**Minimum direct gaps in a set of crystals of space group R-3 that contain oxygen**

Below are minimum direct gaps for 15 crystals of space group R-3 that contain oxygen. They come from calculations with HSE06@PBE, carried out in GPAW. The crystal structures had been relaxed with PBE before these calculations. The mean atomic mass needs no calculation, since it follows from the formula of each crystal.

| crystal | mean atomic mass (u) | minimum direct gap (eV) |
|---|---|---|
| TaPb2BiO6 | 90.03 | 2.996 |
| GaIn3O6 | 51.02 | 2.693 |
| NaSbO3 | 38.55 | 4.451 |
| Cd4SiGeSn2O12 | 48.99 | 2.459 |
| ZnCdC2O6 | 29.78 | 5.811 |
| Na2TaAsO6 | 39.78 | 4.199 |
| Ba2CdB6O12 | 30.66 | 6.379 |
| Li16Ta2N8O | 22.26 | 4.615 |
| Ba2TaBiO6 | 76.06 | 3.808 |
| ZnSnO3 | 46.42 | 3.119 |
| KSbP2O8 | 29.23 | 4.929 |
| Si5P6O25 | 20.17 | 7.591 |
| AlGaO3 | 28.94 | 5.554 |
| La2WO6 | 61.96 | 4.885 |
| WTeO6 | 50.93 | 3.412 |

On the whole, the mean atomic mass falls as the minimum direct gap rises: where the minimum direct gap is larger, the mean atomic mass is mostly lower. The tendency does not hold for Ba2CdB6O12 and Li16Ta2N8O. Although Ba2CdB6O12 has the larger minimum direct gap, 6.379 eV compared with 4.615 eV, its mean atomic mass of 30.66 u is higher than the 22.26 u of Li16Ta2N8O.

A further exception is Ba2TaBiO6 compared with Cd4SiGeSn2O12. Although Ba2TaBiO6 has a larger minimum direct gap (3.808 eV versus 2.459 eV), its mean atomic mass of 76.06 u is higher than the 48.99 u found for Cd4SiGeSn2O12. With minimum direct gaps of 4.929 eV and 4.885 eV, KSbP2O8 and La2WO6 are close in minimum direct gap, yet the mean atomic mass is 29.23 u for KSbP2O8 and 61.96 u for La2WO6. The minimum direct gap is largest for Si5P6O25, with 7.591 eV, and smallest for Cd4SiGeSn2O12, with 2.459 eV.